## Mean nearest-neighbour distance and band gap of crystals that contain phosphorus

The table lists mean nearest-neighbour distance and band gap for 14 crystals that contain phosphorus, calculated with r2SCAN in the unnamed code. Whether all of these crystals can be made is not something these calculations tell us, and some are known only on paper.

```
crystal        structure  mean nearest-neighbour distance (Å)  band gap (eV)
RbPH2O4             Fdd2                               1.4431          6.031
Fe3P                 I-4                               2.2785          0.000
Hf2Ge2PI            P4mm                               2.7226          0.000
VFeP        half-Heusler                               2.2964          0.582
Ba3P4               Fdd2                               2.6531          0.687
NbP               I4_1md                               2.5398          0.000
AlGa4As3P2         I-4m2                               2.4059          1.715
Ga4PN3              P3m1                               1.9940          0.000
YCdPt2P           P4/nmm                               2.6394          0.000
TiP2O7              P2_1                               1.5632          3.333
ThPS              P4/nmm                               2.8914          0.000
GaPO4             P3_121                               1.5816          5.410
Zr2AsP3S12            Pm                               2.1085          1.698
Sc2P3H3O9         P6_3/m                               1.5380          5.328
```

Crystals with a larger band gap mostly have a smaller mean nearest-neighbour distance. Compare Ba3P4 with Fe3P. With 0.687 eV, Ba3P4 has a larger band gap than Fe3P (0.000 eV), and still its mean nearest-neighbour distance of 2.6531 Å is larger than that of Fe3P, which is 2.2785 Å.